Listed below are the longitudinal speed of sound, minimum direct gap, bulk modulus and mean nearest-neighbour distance of 12 crystals of two elements, as calculated with TPSS in VASP.

```
crystal             longitudinal speed of sound (km/s)  minimum direct gap (eV)  bulk modulus (GPa)  mean nearest-neighbour distance (Å)
KI (rock salt)                                   2.376                    4.243                9.40                                 3.62
BaI2 (fluorite)                                  2.561                    3.864               19.33                                 3.61
BaCl2 (fluorite)                                 3.639                    6.002               29.49                                 3.18
CdSe (zinc blende)                               3.792                    0.706               57.11                                 2.69
InP (zinc blende)                                4.689                    0.594               60.06                                 2.58
AlSb (zinc blende)                               4.698                    1.650               51.73                                 2.69
GaAs (zinc blende)                               4.818                    0.431               63.86                                 2.47
AlAs (zinc blende)                               5.863                    2.167               70.60                                 2.47
GaP (zinc blende)                                6.071                    1.869               79.30                                 2.37
AlP (zinc blende)                                8.037                    3.494               85.80                                 2.38
AlN (zinc blende)                               10.598                    4.105              200.65                                 1.90
AlN (NiAs type)                                 11.091                    5.067              246.86                                 2.05
```

Looking at the longitudinal speed of sound column, the values range from 2.376 km/s for KI up to 11.091 km/s for AlN (NiAs type). Crystals with a higher longitudinal speed of sound mostly have a higher bulk modulus as well. AlSb and CdSe go against this tendency. With a longitudinal speed of sound of 4.698 km/s, AlSb is above CdSe (3.792 km/s), while the bulk modulus of AlSb, 51.73 GPa, is lower than that of CdSe, 57.11 GPa. The series AlN (zinc blende) 10.598 km/s, AlP 8.037 km/s, AlAs 5.863 km/s, AlSb 4.698 km/s shows a steady drop in the longitudinal speed of sound as the element moves down the group.